The table below lists the density and volume per atom of 11 crystals of two elements, calculated with LDA in VASP. Note on the mean atomic mass: it follows from the composition and is not an output of the calculations.

```
crystal   structure  mean atomic mass (u)  density (g/cm³)  volume per atom (Å³)
ScAl      CsCl type                 35.97             3.29                  18.2
AlN          P6_3mc                 20.49             3.32                  10.2
Ca3Lu    Cu3Au type                 73.80             3.57                  34.4
Ti3C2      P6_3/mmc                 33.52             4.73                  11.8
MgZn3         P-6m2                 55.11             6.02                  15.2
TeO2       P4_12_12                 53.20             6.45                  13.7
Be5Au         F-43m                 40.34             7.38                   9.1
Ni2P          P-62m                 49.45             7.84                  10.5
PbS            Cmcm                119.63             8.18                  24.3
PtTe2     CdI2 type                150.09            10.49                  23.8
Cd3Re    Cu3Au type                130.86            12.57                  17.3
```

The density ranges from 3.29 g/cm³ for ScAl to 12.57 g/cm³ for Cd3Re. The density and the mean atomic mass broadly move together: crystals with a higher density mostly show a higher mean atomic mass. For Be5Au and Ca3Lu the pattern is reversed: Be5Au has the higher density (7.38 g/cm³ vs 3.57 g/cm³) but the lower mean atomic mass (40.34 u vs 73.80 u). Density is the mean atomic mass divided by the volume per atom, so Ca3Lu can be less dense than Be5Au despite its heavier atoms. Each atom of Ca3Lu occupies 34.4 Å³, compared with 9.1 Å³ for Be5Au.